Table of density and volume per atom for crystals that contain oxygen

Calculations with PBE in CP2K 2026.2 give the density and volume per atom of 12 crystals that contain oxygen. The table collects the results. Unlike the other columns, the mean atomic mass requires no calculation. The formula determines it.

```
crystal               structure  density (g/cm³)  mean atomic mass (u)  volume per atom (Å³)
MgO2                       Pa-3              3.1                  18.8                  9.95
SiO2                         C2              1.9                  20.0                 17.27
TiO2                       Pbca              4.0                  26.6                 11.03
MgGeO3                      R-3              4.7                  29.0                 10.27
WPO5                       Pnma              4.9                  42.1                 14.30
K2TaNbO6                 P4/mmm              5.7                  44.8                 12.99
WMoO6                      Pmma              5.4                  47.0                 14.44
LaAgO3         cubic perovskite              7.0                  59.0                 13.89
Zr2HfTiPb4O12              Amm2              8.2                  71.5                 14.42
Hf2S3O                     P2_1              6.9                  78.2                 18.89
Y4Sb2O                   I4/mmm              5.9                  87.9                 24.61
Hf3O                       R-3c             13.2                 137.9                 17.29
```

The volume per atom reaches its maximum for Y4Sb2O and its minimum for MgO2. The two values are 24.61 Å³ and 9.95 Å³. On the whole, the mean atomic mass is higher where the volume per atom is larger. This is a tendency, not a law. Compare SiO2 and K2TaNbO6. The volume per atom of SiO2 is larger, at 17.27 Å³ against 12.99 Å³. Yet its mean atomic mass is lower: 20.0 u against 44.8 u. The crystals SiO2 and Hf3O have almost equal volume per atom (17.27 Å³ and 17.29 Å³). Yet their mean atomic mass is clearly different (20.0 u and 137.9 u).